**Computed density and mean nearest-neighbour distance of selected crystals that contain cadmium**

The density and mean nearest-neighbour distance of 14 crystals that contain cadmium were calculated with r2SCAN+rVV10, using the unnamed plane-wave code, and are collected in the table.

| crystal | density (g/cm³) | mean nearest-neighbour distance (Å) |
|---|---|---|
| CdAuSb (P4/nmm) | 9.629 | 2.8248 |
| Ti2CdPb (Pmmm) | 8.984 | 2.9446 |
| Cd4N (Pm-3m) | 7.970 | 2.4843 |
| Cd2SnO4 (Pbam) | 7.704 | 2.1232 |
| In2CdSnO6 (P-6m2) | 6.799 | 2.0649 |
| ZnCd3O4 (P-43m) | 6.518 | 2.0531 |
| ZnCd2O3 (Imm2) | 6.475 | 2.0368 |
| CdS (rock salt) | 6.000 | 2.7140 |
| CaCd2Sb2 (P-3m1) | 5.940 | 2.9436 |
| CdPbSe2 (P-6m2) | 5.741 | 2.6946 |
| CdH2O2 (P-3m1) | 5.011 | 1.2333 |
| CdSnS2 (P-6m2) | 3.971 | 2.5395 |
| Mg3Cd (Cu3Au type) | 3.605 | 3.1135 |
| Mg2CdS3 (Cc) | 3.057 | 2.4555 |

- Sorting the crystals by mean nearest-neighbour distance does not produce any clear ordering in density.
- The density ranges from 3.057 g/cm³ for Mg2CdS3 to 9.629 g/cm³ for CdAuSb.
- Ti2CdPb and CaCd2Sb2 have nearly the same mean nearest-neighbour distance (2.9446 Å and 2.9436 Å), but their density differs clearly: 8.984 g/cm³ against 5.940 g/cm³.